**Crystals that contain oxygen: band gap and volume per atom**

Calculated band gap and volume per atom of 15 crystals that contain oxygen are given below. Method: rVV10. Program: VASP 6.6.1.

```
crystal            band gap (eV)  volume per atom (Å³)
IrWO5 (I4mm)               0.000                  17.7
CdO (P4/nmm)               0.000                  14.8
PtSeO (P3m1)               0.000                  15.8
In2Ge2O5 (P-3m1)           0.326                  14.0
MgGe2SnO4 (P4mm)           1.343                  16.1
GeSnO4 (P-3m1)             1.349                  12.6
BaMoGeO6 (P312)            1.551                  15.0
PaBr3O (C2/m)              1.662                  29.2
MgHfO3 (I4/mcm)            1.900                  12.5
Ti2SiGeO8 (I-4m2)          2.550                  10.5
Sc2GaInO6 (R3)             2.847                  11.9
Li5TaO5 (C2/m)             3.677                  10.0
MgH2O2 (P-3m1)             4.198                   8.1
HfO2 (Pca2_1)              4.278                  11.4
BPO4 (I-4)                 6.980                  10.6
```

Crystals with a larger band gap mostly have a smaller volume per atom. Against the tendency: band gap 1.662 eV for PaBr3O and 0.000 eV for CdO, volume per atom 29.2 Å³ and 14.8 Å³. The volume per atom of PaBr3O is thus larger despite its larger band gap.